# Computed effective electron mass and minimum direct gap across crystals of space group C2

For 6 crystals of space group C2, effective electron mass and minimum direct gap were computed with the unnamed code at the HSE06 level and are collected below. Geometry relaxation had been carried out with r2SCAN before these calculations. The mean atomic mass is not a calculated result but follows from the formula.

| crystal | electron mass (mₑ) | minimum direct gap (eV) | mean atomic mass (u) |
|---|---|---|---|
| Mg3Si2GeP6 | 0.231 | 1.34 | 32.30 |
| Zn3Si2GeP6 | 0.213 | 1.46 | 42.57 |
| AlPSe2S2 | 0.700 | 2.78 | 46.67 |
| ScPSe2S2 | 0.937 | 1.91 | 49.67 |
| GaPSe2S2 | 0.760 | 3.01 | 53.79 |
| Cd2Ge2Sb3P | 0.031 | 0.36 | 95.79 |

Where the minimum direct gap is larger, the effective electron mass is usually larger too. An exception is Zn3Si2GeP6, whose minimum direct gap of 1.46 eV exceeds that of Mg3Si2GeP6 (1.34 eV), yet whose effective electron mass (0.213 mₑ) is smaller than that of Mg3Si2GeP6 (0.231 mₑ). On average, minimum direct gap is 2.57 eV for the 3 crystals that contain sulfur and 1.05 eV for the rest. The largest minimum direct gap in the table belongs to GaPSe2S2 (3.01 eV), the smallest to Cd2Ge2Sb3P (0.36 eV).